Using VASP with PBEsol, I calculated the volume per atom, heat capacity at 300 K, bulk modulus and Young's modulus of 13 crystals that contain lead, and these are the values.

```
crystal,volume per atom (Å³),isobaric heat capacity at 300 K (J/(K·mol of atoms)),bulk modulus (GPa),Young's modulus (GPa)
MgPb2SeS2 (P-3m1),23.77,24.81,62.6,79.42
Y3PbC (Pm-3m),22.90,23.32,84.9,153.29
Pt3Pb (Cu3Au type),16.83,25.53,205.4,143.04
Si3Pb (Fmm2),25.56,21.82,61.0,75.19
Ti3PbB (Pm-3m),15.94,21.82,132.8,205.37
YCu2Pb (Heusler),18.44,25.38,84.5,80.19
LaSn2Pb (P4/mmm),27.38,25.80,60.4,75.42
HfPdPb (half-Heusler),21.45,24.45,126.5,140.55
PbCl2 (fluorite),27.64,26.16,43.6,35.05
Sr6SnPbO2 (Fm-3m),26.72,24.28,47.6,90.92
BaPb (Cmcm),40.30,25.52,28.2,36.26
PbBrF (P4/nmm),21.59,25.46,48.0,50.37
SnPb3 (Cu3Au type),29.19,26.43,49.5,35.21
```

As a tendency, I see a higher bulk modulus in the crystals whose Young's modulus is higher. Sr6SnPbO2 and Si3Pb go against this. Sr6SnPbO2 has the higher Young's modulus of the two (90.92 GPa against 75.19 GPa), but its bulk modulus of 47.6 GPa is lower than the 61.0 GPa of Si3Pb. The Young's modulus ranges from 35.05 GPa for PbCl2 to 205.37 GPa for Ti3PbB. Pt3Pb and HfPdPb are almost equal in Young's modulus, at 143.04 GPa and 140.55 GPa. Their bulk moduli, 205.4 GPa and 126.5 GPa, are clearly apart.